Table of density of states near the Fermi level and maximum atomic spin moment for point defects in crystals that contain indium

Below are the density of states near the Fermi level and maximum atomic spin moment of 6 point defects in crystals that contain indium. The values come from LDA calculations done in SIESTA, not from measurement. All structures were first relaxed with PBEsol and then used as they were.

```
crystal,crystal structure,defect,DOS within 0.4 eV of the Fermi level (states/eV per atom),max. spin moment of an atom (μB)
MnInO3,P6_3/mmc,12.5% Sn,0.197,3.8
In2FeS4,spinel,"O-doped, cell of 28 atoms",0.406,3.4
MnIn2FeO6,P-6m2,"O vacancy (next to 3 Fe), cell of 29 atoms",0.353,3.4
In2Ni6BiSb,Pmm2,16.7% Mn,0.746,2.3
LiInO,P4/mmm,12.5% Co,0.305,1.2
InCuSnO4,Imma,"In-on-Cu antisite, cell of 28 atoms",0.199,0.0
```

The maximum atomic spin moment ranges from 0.0 μB for the In-on-Cu antisite in InCuSnO4 to 3.8 μB for MnInO3 with 12.5% Sn. The maximum atomic spin moment does not follow the density of states near the Fermi level in any clear way in this set.